### Crystals that contain aluminium and their band gaps

This table collects calculated band gaps for 7 crystals that contain aluminium, obtained with PBE as implemented in GPAW 26.7.0. All calculations use structures relaxed beforehand with PBEsol. No calculation is needed for the mean atomic mass, which is determined by the formula.

```
crystal,structure,band gap (eV),mean atomic mass (u)
Al3Ga3As2N4,Cm,1.8,41
AlInAsP,Cc,1.3,62
ZnAl2Pt,P-3m1,0.0,79
Na2AlCoO4,C2/m,1.2,24
Al3Ga3Sb2P4,Cm,0.8,55
Al4NiIr2Ru,Cmmm,0.0,82
Al2Ga4SbAs5,P3m1,0.0,69
```

In general, a larger band gap goes with a lower mean atomic mass in this table, though not in every case. For Al3Ga3As2N4 and Na2AlCoO4, the tendency is reversed. Although Al3Ga3As2N4 has the larger band gap (1.8 eV against 1.2 eV), its mean atomic mass of 41 u is higher than that of Na2AlCoO4, 24 u.